# Calculated band gap, effective electron mass and effective hole mass of crystals of space group R3m that contain germanium

The table gives calculated values for 7 crystals of space group R3m that contain germanium. It shows the band gap, effective electron mass and effective hole mass. We used PBEsol in SIESTA 5.4.2 for all of them.

```
crystal       band gap (eV)  electron mass (mₑ)  hole mass (mₑ)
MgGeSeS                0.91                 0.3            0.65
Ti5Pt5Si2Ge3           0.88                 0.5            0.70
GaInGeO4               0.57                 0.2            3.31
Si4Ge                  0.46                 0.3            0.18
Si9Ge                  0.43                 0.3            0.20
Ge4PbTe2Se3            0.41                 0.2            0.10
Ge4SnTe2Se3            0.38                 0.2            0.11
```

In the table, the band gap ranges from 0.38 eV for Ge4SnTe2Se3 to 0.91 eV for MgGeSeS. So MgGeSeS has the largest band gap and Ge4SnTe2Se3 the smallest band gap. The band gap and the effective hole mass tend to rise together. A crystal with a larger band gap usually has a larger effective hole mass too. MgGeSeS does not fit the trend when compared with GaInGeO4. It has the larger band gap of the two (0.91 eV and 0.57 eV). However, its effective hole mass is smaller (0.65 mₑ and 3.31 mₑ).

With PBEsol, the calculated band gap is usually smaller than the measured one.